# Table of formation energies for crystals of space group C2/m

We look at 12 crystals of space group C2/m in this table. The formation energies were calculated with PBEsol, using Quantum ESPRESSO 7.5. The mean atomic mass is listed for comparison. It is worked out from the formula alone.

| crystal | formation energy (eV/atom) | mean atomic mass (u) |
|---|---|---|
| NaLiMgGeO4 | -2.1049 | 23.9 |
| NaVO2 | -2.1282 | 26.5 |
| Li3Mn3SbO8 | -1.7119 | 29.0 |
| Y2SiGeO7 | -3.0042 | 35.5 |
| Li2HfO3 | -2.8594 | 40.1 |
| Zr7HfC8 | -0.9456 | 57.1 |
| TaNb3P4 | -0.6626 | 72.9 |
| ZrHfC2 | -0.9757 | 73.4 |
| Zr4CuAg | -0.1186 | 89.4 |
| Cu3AuSn4 | -0.1056 | 107.8 |
| GaIn4Te5 | -0.2735 | 116.7 |
| Sb4Te5Se | -0.1456 | 120.4 |

- Cu3AuSn4 has the highest formation energy in the table, at -0.1056 eV/atom. Y2SiGeO7 has the lowest formation energy, at -3.0042 eV/atom.
- Crystals with a higher mean atomic mass tend to have a higher formation energy as well.
- Compare Y2SiGeO7 with NaLiMgGeO4. The mean atomic mass is 35.5 u for Y2SiGeO7 and 23.9 u for NaLiMgGeO4. By the tendency, you would expect the opposite of what we find: the formation energy of Y2SiGeO7 is lower, -3.0042 eV/atom against -2.1049 eV/atom.
- The 5 crystals that contain oxygen have a mean formation energy of -2.3617 eV/atom. For the others the mean is -0.4610 eV/atom.